### Crystals of two elements: minimum direct gap and electronic permittivity

Below are 12 crystals of two elements. For each, minimum direct gap and electronic permittivity were computed with PBE+D3 in Quantum ESPRESSO 7.5. The geometries come from an earlier relaxation with PBEsol.

```
crystal,structure,minimum direct gap (eV),electronic relative permittivity
LuF3,P-3m1,8.00,2.372
Mg3P2,P-3m1,1.84,9.165
SiC,zinc blende,4.56,6.944
BN,wurtzite,8.36,4.545
AgCl,rock salt,3.21,5.265
BP,wurtzite,2.75,9.061
Si3N4,Fd-3m,3.44,5.244
BAs,wurtzite,2.19,9.544
SiO2,rutile,5.42,3.448
KCl,rock salt,5.27,2.345
RbCl,rock salt,5.06,2.356
MgO,wurtzite,3.52,3.008
```

The minimum direct gap of BN is the largest here, at 8.36 eV. That of Mg3P2 is the smallest, at 1.84 eV. Crystals with a larger minimum direct gap tend to have a lower electronic permittivity.

One exception is BN. Its minimum direct gap is larger than that of RbCl, 8.36 eV against 5.06 eV. Yet its electronic permittivity is higher, 4.545 against 2.356. Replacing one element by the next in its group gives BN 8.36 eV, BP 2.75 eV, BAs 2.19 eV. The minimum direct gap decreases each time.